Work function and surface energy of films that contain tin

For 9 films that contain tin I calculated work function and surface energy with PBEsol. The runs were done in GPAW, and the results are in the table.

| crystal | crystal structure | film | work function (eV) | surface energy (J/m²) |
|---|---|---|---|---|
| SnAs(110) | rock salt | 10.1 Å | 4.614 | 0.704 |
| CuAg2Sn(010) | P2_1/m | 9.1 Å | 4.546 | 0.813 |
| TiNiSn(110) | half-Heusler | 6.2 Å | 4.440 | 2.108 |
| Ru2SnSeS2(010) | Pc | 12.0 Å | 4.393 | 1.144 |
| CuSn(10-10) | NiAs type | 14.2 Å | 4.359 | 0.960 |
| GeSn3(001) | C2/c | 6.0 Å | 4.308 | 0.454 |
| LiMgSn(110) | half-Heusler | 11.2 Å | 4.122 | 0.351 |
| ZrNiSn(110) | half-Heusler | 8.6 Å | 4.021 | 2.102 |
| Hf4ZnSn(010) | C2/m | 3.6 Å | 3.673 | 1.916 |

There is no discernible trend of work function with surface energy among these entries.